## Calculated mean nearest-neighbour distance and electron affinity for films with (100) faces

Below are 14 films with (100) faces with their mean nearest-neighbour distance and electron affinity. All values were calculated in VASP 6.6.1 at the PBEsol level.

| crystal | crystal structure | film | mean nearest-neighbour distance (Å) | electron affinity (eV) |
|---|---|---|---|---|
| BaSrO4(100) | Pmn2_1 | 7.6 Å | 1.8481 | 0.981 |
| Zr3Hf2O10(100) | – | 9 Å, Hf at the surface | 2.0459 | 2.005 |
| KCdSb(100) | P4/nmm | 11.9 Å | 3.0784 | 3.182 |
| Pb2SeS(100) | P4/nmm | 4.2 Å | 2.7566 | 3.242 |
| KMnCuS2(100) | I-4m2 | 7.8 Å | 2.4795 | 3.288 |
| Sr2ScVO6(100) | I4/m | 5.5 Å | 1.9311 | 3.605 |
| Ba2ZrS4(100) | I4/mmm | 12.3 Å | 2.6580 | 3.699 |
| GaInP2(100) | Pmn2_1 | 4.0 Å | 2.3383 | 3.761 |
| Zn2HgTe2Se(100) | Imm2 | 4.3 Å | 2.5091 | 3.803 |
| AlB2N3(100) | I-4m2 | 6.8 Å | 1.5899 | 4.012 |
| ScNbSi2(100) | Pmn2_1 | 3.7 Å | 2.5118 | 4.134 |
| HfTiO4(100) | Pmma | 5.8 Å | 1.9051 | 4.248 |
| Al2Ga3As2P3(100) | Imm2 | 7.8 Å | 2.3575 | 4.257 |
| Cu2AgCl3(100) | I-4m2 | 7.5 Å | 2.2775 | 4.344 |

Of all entries, KCdSb(100) shows the largest mean nearest-neighbour distance (3.0784 Å) and AlB2N3(100) the smallest (1.5899 Å). No clear trend links the electron affinity to the mean nearest-neighbour distance here.